Calculated values of Poisson's ratio and volume per atom for 9 crystals of space group Pm follow. Method: MACE-MPA-0, program: MACE.

```
crystal,Poisson's ratio,volume per atom (Å³)
Al6As4PN,0.322,20.414
Ni7PtSi6Ge2,0.311,12.913
Al4As3P,0.323,22.813
HfTa3Si3Ge,0.289,15.907
Co3Ni3Pd2,0.317,12.222
FeCo2NiB4,0.300,7.796
Ga6As4PN,0.292,20.966
ScZrAg3Hg3,0.343,20.430
Ta2VCN2,0.357,10.887
```

Ta2VCN2 has the highest Poisson's ratio in the table, 0.357, and HfTa3Si3Ge the lowest, 0.289. Knowing the Poisson's ratio of an entry says little about its volume per atom in this table.